The volume per atom and density of 10 crystals that contain carbon were calculated with PET-OMat-S+D3(BJ). The program was UPET 0.3.1. The results are in the table. Unlike the other values, the mean atomic mass follows directly from the formula.

| crystal | structure | volume per atom (Å³) | mean atomic mass (u) | density (g/cm³) |
|---|---|---|---|---|
| H6CNF | R3m | 8.22 | 5.7 | 1.15 |
| Si7GeC8 | R3m | 10.46 | 22.8 | 3.62 |
| SiH9C3Cl | P2_1/m | 10.85 | 7.8 | 1.19 |
| TiSiC2 | P6_3mc | 11.61 | 25.0 | 3.57 |
| VGaC2 | P6_3mc | 11.96 | 36.2 | 5.02 |
| Ti2CO2 | I-4m2 | 12.11 | 27.9 | 3.83 |
| H3CCl | P2_1/c | 12.84 | 10.1 | 1.31 |
| ZrSiC2 | P3m1 | 13.18 | 35.8 | 4.51 |
| Ge2CO6 | C222 | 13.19 | 28.1 | 3.54 |
| KSrCO3F | P-6m2 | 16.26 | 29.4 | 3.00 |

KSrCO3F has the largest volume per atom in the table, 16.26 Å³. The smallest volume per atom belongs to H6CNF, with 8.22 Å³. There is a trend. A larger volume per atom tends to go with a higher mean atomic mass. The trend fails for Ge2CO6 and VGaC2. Their volume per atom values are 13.19 Å³ and 11.96 Å³. Their mean atomic mass values are 28.1 u and 36.2 u. The mean atomic mass of Ge2CO6 is lower, although its volume per atom is larger. The tendency fails for H3CCl and TiSiC2 too. For H3CCl, the volume per atom is 12.84 Å³. For TiSiC2, it is 11.61 Å³. So H3CCl has the larger volume per atom. But the mean atomic mass of H3CCl is 10.1 u, and that of TiSiC2 is 25.0 u. The mean atomic mass of H3CCl is therefore lower. The mean volume per atom is 13.85 Å³ for the 3 crystals that contain oxygen. For the others it is 11.30 Å³.